Table of maximum shift of a host atom and gap between filled and empty levels for oxygen vacancies in crystals that contain oxygen

The following table holds calculated values of the maximum shift of a host atom and gap between filled and empty levels for 6 oxygen vacancies in crystals that contain oxygen. The calculations were done with PBEsol in VASP.

```
crystal,crystal structure,defect,max. shift of a host atom (Å),gap between filled and empty levels (eV)
Si2GeSnO8,Immm,"O vacancy (next to 1 Ge, 1 Si and 1 Sn), cell of 35 atoms",0.381,2.18
LiO,P-62m,"O vacancy (site 1 of 2), cell of 35 atoms",0.370,2.25
TaSbO5,Pm,"O vacancy (next to 2 Sb and 1 Ta), cell of 27 atoms",0.330,0.66
MgGeO3,Cmcm,"O vacancy (2-fold site), cell of 29 atoms",0.249,1.79
YNbO4,P2/c,"O vacancy (4-fold site), cell of 23 atoms",0.097,0.86
ZrHf2TiO8,Cmmm,"O vacancy (next to 2 Hf and 1 Zr), cell of 23 atoms",0.043,0.20
```

Of all crystals listed, the O vacancy in Si2GeSnO8 has the largest maximum shift of a host atom, at 0.381 Å, and the O vacancy in ZrHf2TiO8 the smallest, at 0.043 Å. A tendency can be seen for the maximum shift of a host atom to be larger where the gap between filled and empty levels is larger. Against this tendency, the O vacancy in LiO has a larger gap between filled and empty levels than the O vacancy in Si2GeSnO8 (2.25 eV against 2.18 eV) and still a smaller maximum shift of a host atom (0.370 Å against 0.381 Å).